This memo collects calculated elastic constants C12 for 7 crystals of space group P4/nmm. The calculations were run with PET-OMat-S in UPET 0.3.1. The mean atomic mass in the table is not a result of the calculations. It follows directly from the formula.

| crystal | C12 (GPa) | mean atomic mass (u) |
|---|---|---|
| LiCdBi | 37 | 109 |
| HfBrCl | 55 | 98 |
| Co2Sb | 73 | 80 |
| ZrS | 119 | 62 |
| ZrTiSi | 119 | 56 |
| TaAlN | 154 | 74 |
| TiVGe | 172 | 57 |

The elastic constant C12 ranges from 37 GPa for LiCdBi to 172 GPa for TiVGe. In most cases, a higher elastic constant C12 goes together with a lower mean atomic mass. One exception: TaAlN has a higher elastic constant C12 than ZrTiSi (154 GPa against 119 GPa), while the mean atomic mass of TaAlN is higher (74 u against 56 u).